VASP calculations at the PBE level gave the product of resistivity and mean free path and basal-plane Drude plasma energy of the 15 crystals of space group I4/mmm listed here.

```
crystal   resistivity × mean free path (×10⁻¹⁶ Ω m²)  basal-plane Drude plasma energy (eV)
IrRu4                                            4.4                                  9.20
YC2                                              8.3                                  7.86
Li2Mg                                            9.2                                  7.07
Au2Pt                                            9.0                                  7.02
Zr2CrN3                                         10.4                                  6.82
Co2Cu                                            6.0                                  6.66
Pt2Si                                           11.3                                  5.90
NiCu3                                            8.5                                  5.79
BaAl4                                           25.4                                  4.42
ScNi2Si2                                         9.2                                  4.28
YOs2Si2                                         11.9                                  4.27
Al2Co                                           15.0                                  3.75
HfCo2Si2                                        12.4                                  3.64
LaMn2Si2                                        17.4                                  2.63
CaRh2P2                                         22.9                                  2.23
```

Basal-plane Drude plasma energy and product of resistivity and mean free path mostly move in opposite directions here. Compare BaAl4 and HfCo2Si2: the basal-plane Drude plasma energy is 4.42 eV against 3.64 eV, the product of resistivity and mean free path 25.4 ×10⁻¹⁶ Ω m² against 12.4 ×10⁻¹⁶ Ω m², so BaAl4 combines a higher basal-plane Drude plasma energy with a product of resistivity and mean free path that is larger. The tendency also fails for Li2Mg and Co2Cu. Although the basal-plane Drude plasma energy of Li2Mg is higher (7.07 eV against 6.66 eV), its product of resistivity and mean free path is larger (9.2 ×10⁻¹⁶ Ω m² against 6.0 ×10⁻¹⁶ Ω m² for Co2Cu). The basal-plane Drude plasma energy is highest for IrRu4 (9.20 eV) and lowest for CaRh2P2 (2.23 eV).